**The formation energy and volume per atom of crystals of space group R3m that contain sulfur**

The table lists the formation energy and volume per atom of 10 crystals of space group R3m that contain sulfur, calculated with PET-MAD-S 1.6 in UPET. The mean atomic mass is not a result of the calculations. It follows directly from the chemical formula.

```
crystal     formation energy (eV/atom)  volume per atom (Å³)  mean atomic mass (u)
CuGeAsS                         -0.272                  20.2                  60.8
Zn2SeS                          -0.935                  21.1                  60.4
MgZn3CdS5                       -1.090                  21.3                  49.3
SrPbS3                          -0.917                  24.8                  78.2
Zn5Te4S                         -0.634                  26.7                  86.9
Cd2SeS                          -0.789                  27.0                  84.0
Sn4Te3SeS4                      -0.339                  28.2                  88.7
Cd5Te2SeS2                      -0.676                  29.8                  96.0
Cd5Te4S                         -0.599                  33.1                 110.5
Hg5Te4S                         -0.189                  33.6                 154.5
```

The highest formation energy belongs to Hg5Te4S, at -0.189 eV/atom. The lowest formation energy belongs to MgZn3CdS5, at -1.090 eV/atom. Crystals with a higher formation energy tend to have a higher mean atomic mass as well, though not without exception. An exception can be seen in CuGeAsS and Cd5Te2SeS2. With a formation energy of -0.272 eV/atom against -0.676 eV/atom, CuGeAsS has the higher formation energy, and still its mean atomic mass is lower: 60.8 u against 96.0 u for Cd5Te2SeS2. The 3 crystals that contain zinc have a mean formation energy of -0.886 eV/atom. For the others, the mean is -0.540 eV/atom. Consider Zn5Te4S -0.634 eV/atom, Cd5Te4S -0.599 eV/atom, Hg5Te4S -0.189 eV/atom. Replacing one element with the next one down its group raises the formation energy at every step.